The table below lists the mean nearest-neighbour distance and band gap of 8 crystals of three elements. All values were calculated with PBE in GPAW.

```
crystal,mean nearest-neighbour distance (Å),band gap (eV)
NbCr2Si6 (C222),2.484,0.000
Ge3SnTe4 (Cmmm),3.014,0.000
Ti2SiO6 (C2),1.722,3.584
Li2CeAs2 (P-3m1),2.717,0.620
Si3GeSn4 (Pmm2),2.594,0.000
PbZrO3 (R3m),2.115,3.093
HfTiW4 (F-43m),2.821,0.000
MgCd2S3 (I-4m2),2.514,1.659
```

If NbCr2Si6 is compared with MgCd2S3, almost equal values of mean nearest-neighbour distance are found, 2.484 Å and 2.514 Å. The band gap is clearly different, though: 0.000 eV and 1.659 eV. In general, the band gap tends to be smaller where the mean nearest-neighbour distance is larger. This is a tendency, not a strict rule. The trend does not hold everywhere. Compared with NbCr2Si6, Li2CeAs2 has a larger mean nearest-neighbour distance (2.717 Å against 2.484 Å), but its band gap is larger (0.620 eV against 0.000 eV).